**Table of minimum direct gaps for crystals that contain indium**

Listed below are 14 crystals that contain indium with their minimum direct gaps, as obtained from LAK calculations in VASP. The geometries are those obtained from an earlier relaxation with PBE. The mean atomic mass is not a calculated result but follows directly from the chemical formula.

| crystal | structure | mean atomic mass (u) | minimum direct gap (eV) |
|---|---|---|---|
| GaInSbAs | P3m1 | 95.3 | 0.27 |
| AlGaIn2As4 | Pm | 78.3 | 0.71 |
| AlGaIn4As6 | C222 | 83.8 | 0.72 |
| InSbS2O2 | Cmmm | 55.4 | 0.86 |
| Al4GaIn2Sb7 | Imm2 | 90.0 | 0.94 |
| Ga2InN3 | Imm2 | 49.4 | 1.26 |
| In2CdSe4 | I-42m | 94.0 | 1.47 |
| ScInCu2O4 | P-3m1 | 43.9 | 1.64 |
| In2O3 | Ia-3 | 55.5 | 1.68 |
| Ga2InP3 | Imm2 | 57.9 | 2.04 |
| Al4GaIn2P7 | Imm2 | 44.6 | 2.07 |
| In3B5N8 | C2 | 31.9 | 2.77 |
| ScAl2InN4 | R-3m | 33.7 | 3.07 |
| In2Si2O7 | C2/m | 36.2 | 3.48 |

For most crystals in the table, a higher mean atomic mass is accompanied by a smaller minimum direct gap. One deviation is found for In2CdSe4 and AlGaIn2As4. The mean atomic mass is 94.0 u for In2CdSe4 and 78.3 u for AlGaIn2As4, while the minimum direct gap is 1.47 eV and 0.71 eV, so the minimum direct gap of In2CdSe4 is larger despite its higher mean atomic mass.